# Computed values of minimum direct gap, effective electron mass and effective hole mass across crystals of space group P3m1

For 6 crystals of space group P3m1, the minimum direct gap, effective electron mass and effective hole mass were calculated with PBEsol+SOC using VASP. The results are collected in the following table. The atomic positions and cell parameters were fixed at the result of a preceding relaxation with PBEsol. The column for mean atomic mass is computed from the formula of each crystal and is independent of the method used.

| crystal | minimum direct gap (eV) | electron mass (mₑ) | mean atomic mass (u) | hole mass (mₑ) |
|---|---|---|---|---|
| Mg3HgSeS3 | 1.18 | 0.2 | 56 | 0.7 |
| YAlN2 | 2.38 | 0.2 | 36 | 2.0 |
| Al3AsP2 | 2.28 | 0.3 | 36 | 0.3 |
| Si3PbC4 | 1.14 | 0.3 | 42 | 0.7 |
| GaBSbP | 0.73 | 0.4 | 58 | 0.2 |
| YAlInN3 | 1.89 | 0.4 | 45 | 0.7 |

At the two ends of the range in minimum direct gap are GaBSbP, with 0.73 eV, and YAlN2, with 2.38 eV. There is a general tendency for the mean atomic mass to be lower in crystals with a larger minimum direct gap.

The tendency does not hold for Mg3HgSeS3 and Si3PbC4: with 1.18 eV the minimum direct gap of Mg3HgSeS3 is larger than the 1.14 eV of Si3PbC4, while the mean atomic mass of Mg3HgSeS3, 56 u, is higher than that of Si3PbC4, 42 u. For the 3 crystals that contain aluminium, the minimum direct gap averages 2.18 eV. The corresponding figure for the other crystals is 1.02 eV.